For 19 films that contain tin, we calculated the surface energy, density of states near the Fermi level and mean nearest-neighbour distance with PBEsol, using the unnamed code. The results are collected in the table.

| crystal | crystal structure | film | surface energy (J/m²) | DOS within 0.2 eV of the Fermi level (states/eV per atom) | mean nearest-neighbour distance (Å) |
|---|---|---|---|---|---|
| AuSn2Sb2(100) | Aea2 | 6.6 Å | 0.39 | 0.6 | 2.736 |
| SnSb(100) | I-4m2 | 14.9 Å | 0.39 | 0.5 | 3.030 |
| SnSb2Te2S2(10-11) | R-3m | 3.5 Å | 0.42 | 0.4 | 2.662 |
| AuSn2(111) | fluorite | 3.9 Å | 0.45 | 0.6 | 2.865 |
| CuSn4(110) | Ccce | 5.6 Å | 0.48 | 0.4 | 2.662 |
| InSn(010) | C2/m | 10.1 Å | 0.49 | 0.5 | 3.155 |
| AgSnBi(10-11) | R-3m | 11.5 Å | 0.49 | 0.4 | 2.848 |
| Sn4As3(10-11) | R-3m | 10.6 Å | 0.58 | 0.4 | 2.741 |
| Si3Ge3Sn2C2(11-20) | R3m | 7.5 Å | 0.64 | 0.3 | 2.140 |
| NiPdSn4(101) | P4/mmm | 7.3 Å | 0.68 | 0.5 | 2.676 |
| CuAg2Sn(100) | P2_1/m | 14.6 Å | 0.81 | 0.3 | 2.719 |
| Ni3Sn2Sb2(001) | C2/m | 15.3 Å | 0.87 | 0.5 | 2.555 |
| CoCu2Au3Sn6(10-10) | P-3m1 | 10.8 Å | 0.87 | 0.5 | 2.611 |
| PdPt2Sn6(10-10) | P-3m1 | 3.9 Å | 0.93 | 0.5 | 2.669 |
| Cu3Sn(0001) | P6_3/mmc | 8.4 Å | 1.12 | 0.3 | 2.596 |
| FeSn(10-10) | P6/mmm | 16.5 Å | 1.35 | 0.8 | 2.582 |
| ThCo2Sn2(100) | P4/nmm | 6.6 Å | 1.47 | 1.1 | 2.553 |
| MnNi2Sn(110) | Heusler | 6.3 Å | 1.51 | 0.6 | 2.512 |
| Rh2Sn(010) | Pnma | 8.4 Å | 1.82 | 0.9 | 2.619 |

The surface energy and the mean nearest-neighbour distance tend to move in opposite directions in this table, although not every pair of crystals follows the pattern. Rh2Sn(010) and Si3Ge3Sn2C2(11-20) go against this tendency. The surface energy is 1.82 J/m² for Rh2Sn(010) and 0.64 J/m² for Si3Ge3Sn2C2(11-20), so it is higher for Rh2Sn(010), but the mean nearest-neighbour distance of Rh2Sn(010) is larger: 2.619 Å compared with 2.140 Å. The largest mean nearest-neighbour distance in the table belongs to InSn(010) and the smallest mean nearest-neighbour distance to Si3Ge3Sn2C2(11-20).